**Calculated elastic constant C11, Debye temperature, elastic constant C44 and elastic constant C12 for crystals of two elements**

Here you will find 8 crystals of two elements, each with its elastic constant C11, Debye temperature, elastic constant C44 and elastic constant C12 as calculated in SIESTA at the BLYP level.

| crystal | C11 (GPa) | elastic Debye temperature (K) | C44 (GPa) | C12 (GPa) |
|---|---|---|---|---|
| YAu (CsCl type) | 119 | 199.43 | 32.11 | 67.20 |
| LiMg (CsCl type) | 36 | 458.14 | 32.87 | 21.19 |
| NiSi (P2_13) | 163 | 302.08 | 47.53 | 144.47 |
| WO3 (P4/nmm) | 318 | 474.93 | 52.25 | 178.17 |
| AlNi (CsCl type) | 175 | 459.36 | 101.18 | 125.69 |
| VIr (P4/mmm) | 413 | 364.13 | 116.77 | 116.70 |
| TiN (rock salt) | 517 | 887.19 | 160.81 | 132.72 |
| ScN (rock salt) | 351 | 857.69 | 162.80 | 100.09 |

A higher elastic constant C44 tends to come with a higher Debye temperature in this table. VIr does not fit this tendency. Its elastic constant C44 is higher than that of WO3 (116.77 GPa against 52.25 GPa), yet its Debye temperature is lower (364.13 K against 474.93 K).